# Elastic constant C33, minimum optical phonon frequency and volume per atom for a set of crystals that contain sulfur

The table below gives the elastic constant C33, minimum optical phonon frequency and volume per atom of 11 crystals that contain sulfur, calculated with PET-OMat-S in UPET.

<table>
<tr><th>crystal</th><th>C33 (GPa)</th><th>min. optical phonon at Γ (cm⁻¹)</th><th>volume per atom (Å³)</th></tr>
<tr><td>HgSnS2 (P-4m2)</td><td>45.59</td><td>16</td><td>30.73</td></tr>
<tr><td>CuHgTeS (R3m)</td><td>100.17</td><td>24</td><td>25.55</td></tr>
<tr><td>MgHgS2 (I-42d)</td><td>68.13</td><td>37</td><td>24.90</td></tr>
<tr><td>Zn3Hg5SeS7 (P3m1)</td><td>101.95</td><td>17</td><td>24.77</td></tr>
<tr><td>Zn5Te2S3 (R3m)</td><td>107.22</td><td>31</td><td>23.82</td></tr>
<tr><td>MgTiSb2S6 (R3)</td><td>59.69</td><td>60</td><td>22.75</td></tr>
<tr><td>Li2BiSbS6 (R-3)</td><td>32.33</td><td>43</td><td>22.63</td></tr>
<tr><td>Ga2TeS (R-3m)</td><td>68.88</td><td>42</td><td>22.26</td></tr>
<tr><td>TiNiBi2S6 (R3)</td><td>63.73</td><td>58</td><td>21.62</td></tr>
<tr><td>ScAgS2 (R3m)</td><td>141.66</td><td>21</td><td>21.13</td></tr>
<tr><td>Ti2InS3 (P-3m1)</td><td>46.55</td><td>-25</td><td>19.44</td></tr>
</table>

The highest elastic constant C33 belongs to ScAgS2 (141.66 GPa), and the lowest elastic constant C33 to Li2BiSbS6 (32.33 GPa). As far as this table shows, the elastic constant C33 gives no clear indication of the minimum optical phonon frequency.

The negative numbers among the phonon frequencies are the usual way of reporting imaginary frequencies. Where one appears, the structure cannot be considered stable in this form. It is worth keeping in mind that not all of these crystals are necessarily possible to make. Calculations like these cannot tell, and some exist only on paper.